## Calculated minimum optical phonon frequency, maximum zone-centre phonon frequency without LO shift and lattice parameter a for crystals of space group P3m1 that contain phosphorus

The table lists minimum optical phonon frequency, maximum zone-centre phonon frequency without LO shift and lattice parameter a for 6 crystals of space group P3m1 that contain phosphorus. All values were calculated with PBEsol+D3(BJ) in GPAW 26.7.0.

| crystal | min. optical phonon at Γ (cm⁻¹) | max. phonon at Γ, no LO shift (cm⁻¹) | a (Å) |
|---|---|---|---|
| GaInP2 | 56.1 | 371 | 3.96 |
| Al3AsP2 | 72.1 | 447 | 3.89 |
| Al2GaP3 | 76.8 | 455 | 3.84 |
| Al2InBP4 | 46.0 | 690 | 3.72 |
| GaBSbP | 70.0 | 685 | 3.72 |
| GaBP2 | 103.1 | 720 | 3.47 |

GaInP2 has the largest lattice parameter a in the table, 3.96 Å. GaBP2 has the smallest lattice parameter a, 3.47 Å. Crystals with a higher maximum zone-centre phonon frequency without LO shift tend to have a smaller lattice parameter a. Of the crystals, 3 contain boron. Their mean lattice parameter a is 3.64 Å, against 3.90 Å for the others.